This table gives the shear modulus and Debye temperature of 10 crystals that contain rubidium. The figures were calculated, using PET-OMat-S within UPET.

| crystal | shear modulus (GPa) | elastic Debye temperature (K) |
|---|---|---|
| Rb2WBr6 (Fm-3m) | 4.3 | 100.77 |
| Rb2Pt3Se4 (Fmmm) | 5.3 | 96.67 |
| Rb2PtCl6 (Fm-3m) | 7.3 | 152.71 |
| Rb2CuPbBr6 (Fm-3m) | 7.5 | 134.06 |
| RbNdMgHg (F-43m) | 9.5 | 134.33 |
| Cs2Rb2Au7Sn2 (R3m) | 10.5 | 119.47 |
| RbLiSe (P4/nmm) | 13.4 | 214.97 |
| Rb2KAlF6 (Fm-3m) | 18.9 | 303.34 |
| RbBiO3 (cubic perovskite) | 64.2 | 393.07 |
| RbRe2O6 (Fd-3m) | 76.1 | 448.89 |

For the shear modulus, the extremes are RbRe2O6 (76.1 GPa) and Rb2WBr6 (4.3 GPa), the former being the highest and the latter the lowest. There is a tendency, rather than a strict rule, for a higher shear modulus to accompany a higher Debye temperature. The trend does not hold for Cs2Rb2Au7Sn2 and Rb2PtCl6. Although the shear modulus of Cs2Rb2Au7Sn2 is higher (10.5 GPa against 7.3 GPa), its Debye temperature of 119.47 K is lower than the 152.71 K of Rb2PtCl6.